**Crystals that contain magnesium compared by band gap, formation energy and density**

Values of band gap, formation energy and density were computed with AM05 in VASP 6.6.1 for 8 crystals that contain magnesium. They are listed below.

| crystal | structure | band gap (eV) | formation energy (eV/atom) | density (g/cm³) |
|---|---|---|---|---|
| MgS | rock salt | 2.8 | -1.3840 | 2.685 |
| MgS | NiAs type | 3.4 | -1.3574 | 2.669 |
| Mg3As2 | P-3m1 | 0.9 | -0.5686 | 3.512 |
| MgSiAs2 | I-42d | 1.1 | -0.2792 | 3.577 |
| BaMgSi3 | I-4m2 | 0.0 | -0.2033 | 3.794 |
| BaMgAl3 | I-4m2 | 0.0 | -0.1512 | 3.295 |
| MgIn2 | Cmmm | 0.0 | -0.0340 | 5.865 |
| Mg2Ag2CS | P4mm | 0.4 | 0.1810 | 4.850 |

For the 3 crystals that contain sulfur, the mean band gap is 2.2 eV. The rest have a mean of 0.4 eV. The formation energy and the band gap tend to change in opposite directions: crystals with a higher formation energy mostly have a smaller band gap. One exception is Mg2Ag2CS. Its formation energy is higher than that of BaMgSi3 (0.1810 eV/atom against -0.2033 eV/atom), but its band gap, 0.4 eV, is larger than that of BaMgSi3, 0.0 eV.